### Density of states near the Fermi level, work function and maximum atomic spin moment across films that contain cobalt

For 16 films that contain cobalt we calculated the density of states near the Fermi level, work function and maximum atomic spin moment with PBEsol in VASP 6.6.1, and the table collects those values.

\begin{tabular}{lrrrrr}
\hline
crystal & crystal structure & film & DOS within 0.2 eV of the Fermi level (states/eV per atom) & work function (eV) & max. spin moment of an atom (μB) \\
\hline
CoRh(11-20) & R-3m & 7.8 Å & 1.52 & 4.489 & 1.90 \\
Al2GaCo3(110) & P4/mmm & 4.0 Å & 1.50 & 4.749 & 0.71 \\
Co2C(001) & Pnnm & 4.3 Å & 1.21 & 5.018 & 1.06 \\
MnFe2Co3Ni(100) & – & 10 Å, Mn at the surface & 1.19 & 4.326 & 3.51 \\
Co2Ru(0001) & – & 12 Å, Ru at the surface & 1.16 & 5.348 & 1.60 \\
CoPt(001) & Pmma & 18.2 Å & 1.14 & 5.389 & 1.94 \\
Fe2Co3(001) & C2/m & 7.9 Å & 1.09 & 4.383 & 2.70 \\
Mn2Fe3Co4Ni6(100) & – & 11 Å, Mn at the surface & 1.04 & 4.343 & 3.60 \\
CoCu2(110) & I4/mmm & 5.2 Å & 0.98 & 4.685 & 1.77 \\
Al3Co5Pt2(110) & – & 10 Å, Pt at the surface & 0.98 & 5.424 & 1.37 \\
FeCo3(110) & Pmmm & 6.0 Å & 0.93 & 5.138 & 2.68 \\
CoCuAg(001) & – & 11 Å, Ag at the surface & 0.84 & 4.872 & 1.65 \\
AlCo(001) & C2/m & 7.8 Å & 0.84 & 4.400 & 0.45 \\
HfCo(110) & CsCl type & 13.2 Å & 0.81 & 4.055 & 0.65 \\
Hf2Fe3Co5(110) & – & 10 Å, Hf at the surface & 0.69 & 3.722 & 2.73 \\
MnCoB2(100) & Pmn2\_1 & 6.0 Å & 0.50 & 5.008 & 2.83 \\
\hline
\end{tabular}

- Knowing the maximum atomic spin moment of a crystal in this table doesn't really tell you much about its work function.
- If you look at FeCo3(110) and Hf2Fe3Co5(110), the maximum atomic spin moment is close, 2.68 μB versus 2.73 μB, but the work function is 5.138 eV versus 3.722 eV, which is a clear difference.
- For the maximum atomic spin moment, the 3 crystals that contain manganese give a mean of 3.31 μB, and all the others a mean of 1.63 μB.